**Table of mean nearest-neighbour distance and surface energy for films with (111) faces**

Calculations with EAM in LAMMPS gave the mean nearest-neighbour distance and surface energy of 14 films with (111) faces shown in the table.

| crystal | crystal structure | film | mean nearest-neighbour distance (Å) | surface energy (J/m²) |
|---|---|---|---|---|
| FeCo3(111) | Cu3Au type | 4.0 Å | 2.4682 | 1.822 |
| MgAg3(111) | Cu3Au type | 7.1 Å | 2.8764 | 0.760 |
| Ni(111) | fcc | 14.0 Å | 2.4763 | 1.630 |
| Cu(111) | fcc | 12.3 Å | 2.5371 | 1.240 |
| Co3Cu(111) | Cu3Au type | 4.1 Å | 2.4729 | 1.847 |
| Co3Ag(111) | Cu3Au type | 6.4 Å | 2.5480 | 1.476 |
| Ti3Ag(111) | Cu3Au type | 9.5 Å | 2.8809 | 1.194 |
| Co(111) | fcc | 8.1 Å | 2.4626 | 2.307 |
| AuPd3(111) | Cu3Au type | 11.3 Å | 2.7400 | 1.357 |
| CuAu3(111) | Cu3Au type | 11.5 Å | 2.7098 | 1.265 |
| W(111) | bcc | 13.8 Å | 2.6786 | 2.963 |
| FeNi3(111) | Cu3Au type | 4.1 Å | 2.4738 | 1.668 |
| Al3Ag(111) | Cu3Au type | 9.4 Å | 2.8192 | 0.953 |
| NiCu3(111) | Cu3Au type | 4.1 Å | 2.4964 | 1.551 |

- Mean nearest-neighbour distance and surface energy tend to move in opposite directions across the table.
- One exception: mean nearest-neighbour distance is 2.6786 Å for W(111) and 2.4763 Å for Ni(111), while surface energy is 2.963 J/m² for W(111) and 1.630 J/m² for Ni(111), so the surface energy of W(111) is higher despite its larger mean nearest-neighbour distance.
- The largest mean nearest-neighbour distance in the table is that of Ti3Ag(111) (2.8809 Å), the smallest that of Co(111) (2.4626 Å).